# Calculated density and mean nearest-neighbour distance of crystals of two elements

Below are 8 crystals of two elements with their density and mean nearest-neighbour distance. The values come from r2SCAN calculations run in VASP. The mean atomic mass is taken from the formula of each crystal. It is not a result of the calculations.

| crystal | density (g/cm³) | mean atomic mass (u) | mean nearest-neighbour distance (Å) |
|---|---|---|---|
| NbAg3 (Cu3Au type) | 9.684 | 104.13 | 2.9338 |
| MgSi2 (R-3m) | 2.331 | 26.82 | 2.5364 |
| BaB6 (Pm-3m) | 4.319 | 28.88 | 1.9533 |
| Pd7Sb (Fm-3m) | 11.557 | 108.34 | 2.8026 |
| NbB2 (R-3m) | 6.423 | 38.18 | 1.9616 |
| YRu2 (P6_3/mmc) | 9.125 | 97.02 | 2.7587 |
| Lu2Te3 (R-3c) | 7.186 | 146.55 | 3.0032 |
| Cs3Bi (P6_3/mmc) | 4.592 | 151.93 | 3.9598 |

The mean nearest-neighbour distance is largest for Cs3Bi, at 3.9598 Å, and smallest for BaB6, at 1.9533 Å. As a rule here, the mean atomic mass is higher in crystals whose mean nearest-neighbour distance is larger. Compare NbAg3 with Pd7Sb. With 2.9338 Å against 2.8026 Å, NbAg3 has the larger mean nearest-neighbour distance. Its mean atomic mass, however, is lower, at 104.13 u against 108.34 u.